Calculations with optB88-vdW in VASP gave densities of states near the Fermi level for 11 crystals of three elements. The results are listed below. These calculations start from structures relaxed with another method, PBE+D3(BJ). The mean atomic mass comes from the formula, not from the calculations.

| crystal | mean atomic mass (u) | DOS within 0.2 eV of the Fermi level (states/eV per atom) |
|---|---|---|
| YZrCl2 (R3m) | 62.8 | 0.913 |
| TaSbI (P3m1) | 143.2 | 0.723 |
| NbWS4 (Pm) | 67.5 | 0.453 |
| Ge2P2Te (P-3m1) | 67.0 | 0.432 |
| VSbCl8 (Cmmm) | 45.6 | 0.425 |
| HfTiTe4 (P-3m1) | 122.8 | 0.390 |
| HfNbS4 (P2/m) | 66.6 | 0.388 |
| HfTaSe4 (P2/m) | 112.6 | 0.359 |
| MoSnS4 (Cm) | 57.1 | 0.336 |
| VMoS4 (P-6m2) | 45.9 | 0.330 |
| BiPTe (P3m1) | 122.5 | 0.055 |

The density of states near the Fermi level is highest for YZrCl2 (0.913 states/eV per atom) and lowest for BiPTe (0.055 states/eV per atom). Here the mean atomic mass says little about the density of states near the Fermi level. No clear trend is seen. The crystals that contain tellurium number 3. Their density of states near the Fermi level is 0.292 states/eV per atom on average, against 0.491 states/eV per atom for the others.